Formation energy and volume per atom of crystals of space group P2/m

In this section I turn to 13 crystals of space group P2/m. Their formation energy and volume per atom, as listed below, come from calculations with PET-OMAD-S that I carried out in UPET 0.3.1. Note that only the mean atomic mass is not calculated here: it is determined by the formula.

\begin{tabular}{lrrr}
\hline
crystal & formation energy (eV/atom) & mean atomic mass (u) & volume per atom (Å³) \\
\hline
Ag3AuSn4 & -0.0512 & 124.4 & 22.49 \\
Mg2ZnGe3S6 & -0.7173 & 43.7 & 17.96 \\
Cd8Se5S3 & -0.4881 & 86.9 & 21.38 \\
MgInTe2I & -0.4441 & 104.2 & 31.42 \\
YAlGa2N4 & -0.7483 & 38.9 & 10.46 \\
Y6ScGaN8 & -1.6330 & 47.5 & 13.31 \\
TaAsP & -0.6212 & 95.6 & 16.63 \\
Pb6Te5Se & -0.3937 & 163.3 & 32.60 \\
BaCaMg4As4 & -0.9254 & 57.4 & 24.81 \\
YScAl2N4 & -1.5171 & 30.5 & 10.51 \\
Cu3AuGe4 & 0.0354 & 84.8 & 16.04 \\
BaSrSi4 & -0.4123 & 56.2 & 23.66 \\
ScInN2 & -0.9349 & 46.9 & 11.86 \\
\hline
\end{tabular}

I find that volume per atom and mean atomic mass tend to rise together: where the volume per atom is larger, the mean atomic mass is usually higher as well. I note an exception in BaSrSi4 and TaAsP. Although BaSrSi4 has a larger volume per atom (23.66 Å³) than TaAsP (16.63 Å³), its mean atomic mass of 56.2 u is lower than the 95.6 u found for TaAsP.